Calculated electron affinity, ionisation energy and minimum direct gap of sheets that contain tellurium

This table records the electron affinity, ionisation energy and minimum direct gap calculated for 9 sheets that contain tellurium. GPAW 26.7.0 was used with HSE06@PBE throughout. Before these calculations, all structures had been relaxed with r2SCAN+D3(BJ).

```
crystal	form	electron affinity (eV)	ionisation energy (eV)	minimum direct gap (eV)
Sn4TeSe4S3	2 layers	5.09	6.3	1.30
ZrHf2Te2S4	2 layers	4.65	5.9	1.77
Mo2TeSe2S	2 layers	3.62	5.4	1.87
MoTe4Br	single layer	3.81	5.4	1.61
InTe	2 layers	3.79	5.4	1.60
AlTe	single layer	2.85	5.3	2.58
Ga5InTe6	2 layers	3.38	5.3	1.92
MoTeSe	4 layers	4.08	5.0	1.74
Sb4Te5Se	2 layers	4.23	4.9	0.67
```

The largest minimum direct gap in the table, 2.58 eV, was found for AlTe. The smallest, 0.67 eV, was found for Sb4Te5Se. Crystals with a larger minimum direct gap mostly had a smaller electron affinity. ZrHf2Te2S4 and InTe went against this. With a minimum direct gap of 1.77 eV, ZrHf2Te2S4 exceeded InTe, at 1.60 eV, yet the electron affinity of ZrHf2Te2S4 was 4.65 eV and thus larger than the 3.79 eV of InTe. Splitting the table into the 4 crystals that contain selenium and the rest gave mean minimum direct gaps of 1.40 eV and 1.90 eV.